11 films that contain lanthanum are listed below with their surface energy, density of states near the Fermi level and mean nearest-neighbour distance. All values were calculated with r2SCAN in VASP.

| crystal | crystal structure | film | surface energy (J/m²) | DOS within 0.2 eV of the Fermi level (states/eV per atom) | mean nearest-neighbour distance (Å) |
|---|---|---|---|---|---|
| LaBi(001) | rock salt | 19.7 Å | 0.512 | 0.1 | 3.297 |
| LaAu(010) | Cmcm | 22.7 Å | 0.776 | 0.8 | 3.146 |
| LaPd2Sb2(100) | P4/nmm | 9.3 Å | 0.787 | 0.5 | 2.732 |
| LaSe(110) | rock salt | 12.8 Å | 0.941 | 0.5 | 2.993 |
| La2InNi2(100) | P4/mbm | 3.8 Å | 1.008 | 0.7 | 2.519 |
| LaSi(001) | Pnma | 6.0 Å | 1.034 | 0.8 | 2.711 |
| LaRhGe3(100) | I4mm | 4.4 Å | 1.072 | 0.6 | 2.611 |
| LaPd2Ge2(100) | I4/mmm | 4.3 Å | 1.216 | 0.7 | 2.559 |
| LaNi2Ge2(100) | I4/mmm | 6.2 Å | 1.411 | 0.6 | 2.470 |
| LaNi2Si(11-20) | R-3m | 4.0 Å | 1.567 | 0.9 | 2.404 |
| LaOs2Si2(100) | I4/mmm | 6.3 Å | 2.307 | 0.7 | 2.543 |

In most cases, the surface energy is lower where the mean nearest-neighbour distance is larger. Compare LaRhGe3(100) and La2InNi2(100): mean nearest-neighbour distance 2.611 Å against 2.519 Å, surface energy 1.072 J/m² against 1.008 J/m². Despite the larger mean nearest-neighbour distance, LaRhGe3(100) has the higher surface energy. Range of the mean nearest-neighbour distance: from 2.404 Å for LaNi2Si(11-20) to 3.297 Å for LaBi(001).